This table holds calculated minimum direct gaps for 16 crystals that contain nitrogen. The method is r2SCAN, and the program is VASP 6.6.1. All structures were first relaxed with PBEsol. The calculations here then started from them. The mean atomic mass is not a calculated result. It follows from the formula.

| crystal | structure | minimum direct gap (eV) | mean atomic mass (u) |
|---|---|---|---|
| Y2Sc4InN7 | I4mm | 0.5 | 41 |
| Si3Pb3N8 | R3 | 0.6 | 58 |
| Y2Sc2InN5 | I4mm | 0.7 | 45 |
| Sc2GaN3 | I4/mmm | 0.9 | 34 |
| Sr2ZrHfN4 | C2/m | 1.1 | 63 |
| SiGe3Sn2N8 | C2/m | 1.4 | 43 |
| Al2Ga3InN6 | P3m1 | 1.4 | 38 |
| Al3Ga3In2N8 | Pm | 1.9 | 39 |
| GaN | NiAs type | 2.2 | 42 |
| ScAlGaN3 | Imm2 | 2.6 | 31 |
| ZrGePb2N4 | Cm | 2.6 | 79 |
| YAl2GaN4 | Pmmm | 2.7 | 34 |
| ScBN2 | R3m | 3.0 | 21 |
| ScAlGa2N4 | P-42m | 3.4 | 33 |
| ZrSi5N8 | I-4 | 3.9 | 25 |
| Si3N4 | P31c | 5.4 | 20 |

The minimum direct gap ranges from 0.5 eV for Y2Sc4InN7 up to 5.4 eV for Si3N4. Crystals with a higher mean atomic mass mostly have a smaller minimum direct gap. Sc2GaN3 and ZrGePb2N4 are one counterexample. The mean atomic mass of ZrGePb2N4 (79 u) is higher than that of Sc2GaN3 (34 u), but the minimum direct gap of ZrGePb2N4 (2.6 eV) is larger than that of Sc2GaN3 (0.9 eV). Split the table: 4 crystals contain indium. Their mean minimum direct gap is 1.1 eV, against 2.5 eV for the rest. A calculation of this kind does not settle whether each crystal can be made. Several may exist only on paper.